Calculated maximum zone-centre phonon frequency without LO shift, bulk modulus and Young's modulus for 8 crystals of space group Amm2. Method MACE-MPA-0+D3(BJ), program MACE.

```
crystal     max. phonon at Γ, no LO shift (cm⁻¹)  bulk modulus (GPa)  Young's modulus (GPa)
La2I3Cl3                                     223               24.68                  36.49
MgZn2CdO4                                    565              101.82                  65.96
Ba2TiPbO6                                    672               95.73                 137.49
Ba3Ti2SnO9                                   701              121.24                 197.18
CsScHf2O6                                    768              135.69                 159.96
RbScHf2O6                                    800              138.22                 180.84
TaSbO5                                       874              188.68                 209.62
ZnSiO3                                       960              103.64                 116.97
```

Crystals with a higher bulk modulus mostly have a higher maximum zone-centre phonon frequency without LO shift as well. Counterexample: bulk modulus of CsScHf2O6 is higher than that of ZnSiO3 (135.69 GPa, 103.64 GPa), yet the maximum zone-centre phonon frequency without LO shift of CsScHf2O6 is lower (768 cm⁻¹, 960 cm⁻¹). ZnSiO3 has the highest maximum zone-centre phonon frequency without LO shift in the table, 960 cm⁻¹. La2I3Cl3 has the lowest, 223 cm⁻¹. Bulk modulus is almost the same for MgZn2CdO4 and ZnSiO3, 101.82 GPa and 103.64 GPa. Maximum zone-centre phonon frequency without LO shift differs clearly: 565 cm⁻¹ and 960 cm⁻¹.